# A table of minimum direct gaps for crystals that contain phosphorus

This table gives calculated minimum direct gaps for 11 crystals that contain phosphorus. The calculations used GLLB-SC and were run in GPAW 26.7.0. Relaxation of the structures was done separately, with PBEsol. No calculation was needed for the mean atomic mass. It is fixed by each formula.

| crystal | structure | mean atomic mass (u) | minimum direct gap (eV) |
|---|---|---|---|
| K4BeP2 | R-3m | 32.48 | 3.671 |
| GaP | zinc blende | 50.35 | 3.039 |
| Mg2P2O7 | C2/m | 20.23 | 9.598 |
| AgP2 | P2_1/c | 56.61 | 1.303 |
| Al2Ga2AsP3 | Pm | 45.16 | 2.275 |
| Ga3AsP2 | Cc | 57.67 | 2.294 |
| Cs2PNO6 | Pm | 40.68 | 6.066 |
| AlGa3P4 | Pmm2 | 45.01 | 2.645 |
| OsP4 | P2_1/c | 62.83 | 1.623 |
| InBAsP | Pmn2_1 | 57.88 | 0.599 |
| RuP4 | P2_1/c | 44.99 | 1.270 |

By minimum direct gap, Mg2P2O7 comes out on top with 9.598 eV and InBAsP at the bottom with 0.599 eV. On the whole, the minimum direct gap drops as the mean atomic mass rises, though not in every case. Compare Ga3AsP2 and RuP4. The mean atomic mass is 57.67 u for Ga3AsP2 and 44.99 u for RuP4, so Ga3AsP2 has the higher mean atomic mass. Still, its minimum direct gap of 2.294 eV is larger than the 1.270 eV of RuP4.